# A computational survey of Fermi velocity and density of states near the Fermi level in crystals that contain nickel

The Fermi velocity and density of states near the Fermi level of 18 crystals that contain nickel were determined by PBEsol calculations in Quantum ESPRESSO 7.5 and are presented below. The crystal structures were relaxed beforehand with PBE. The mean atomic mass requires no calculation and is obtained from the chemical formula.

| crystal | structure | mean Fermi velocity (×10⁵ m/s) | DOS within 0.2 eV of the Fermi level (states/eV per atom) | mean atomic mass (u) |
|---|---|---|---|---|
| NiPtRu2 | Cmmm | 3.4 | 1.58 | 114 |
| CoNi2Pd | Cmmm | 2.4 | 1.42 | 71 |
| VNiSi | half-Heusler | 1.3 | 1.34 | 46 |
| FeNi3 | P-6m2 | 2.5 | 1.21 | 58 |
| NiCu2Ru | Pmm2 | 2.3 | 1.10 | 72 |
| MnFeNiPt | Pmmm | 3.1 | 1.05 | 91 |
| NiAgPt2 | P4/mmm | 3.4 | 1.05 | 139 |
| TiAl2Ni | I4/mmm | 2.0 | 1.04 | 40 |
| NbAl2Ni | I-4m2 | 2.9 | 0.86 | 51 |
| NiPtW2 | Pmmm | 3.6 | 0.75 | 155 |
| MnNi | P4/mmm | 3.4 | 0.74 | 57 |
| FeNi3 | Cu3Au type | 3.4 | 0.72 | 58 |
| CoNiW2 | Pmmm | 3.8 | 0.71 | 121 |
| Al2CoNi | Pmm2 | 3.1 | 0.62 | 43 |
| NiSi | zinc blende | 8.3 | 0.49 | 43 |
| ZnInNiSb | P3m1 | 7.7 | 0.40 | 90 |
| Al2NiRu | P4/mmm | 5.3 | 0.35 | 53 |
| Ni2SiGe | Pmm2 | 5.7 | 0.32 | 55 |

A higher Fermi velocity is, for the most part, accompanied by a lower density of states near the Fermi level. This tendency is not without exceptions. Although NiPtRu2 has the higher Fermi velocity (3.4 ×10⁵ m/s against 2.0 ×10⁵ m/s for TiAl2Ni), its density of states near the Fermi level of 1.58 states/eV per atom is higher than that of TiAl2Ni, 1.04 states/eV per atom.